### Computed elastic constant C44, formation energy and lattice parameter c for crystals of space group P4/mbm

This brief covers 7 crystals of space group P4/mbm. Their elastic constant C44, formation energy and lattice parameter c, as listed in the table, were calculated with SevenNet-0 in SevenNet.

```
crystal,C44 (GPa),formation energy (eV/atom),c (Å)
Ga2Ni2Sn,19.94,-0.23,2.91
Ti2WSi2,82.97,-0.74,3.44
Ti2TaSi2,85.33,-0.78,3.44
Ti2MoGe2,53.82,-0.66,3.51
Rb2ClF,1.09,-2.24,3.83
Mg2Ni2Sn,36.66,-0.20,3.85
SrRuO3,56.11,-1.79,4.06
```

Comparing elastic constant C44 with lattice parameter c across the table reveals no clear trend. In terms of elastic constant C44, Ti2TaSi2 (85.33 GPa) and Rb2ClF (1.09 GPa) mark the two ends of the range. For the 3 crystals that contain titanium, the elastic constant C44 averages 74.04 GPa. The remaining crystals average 28.45 GPa.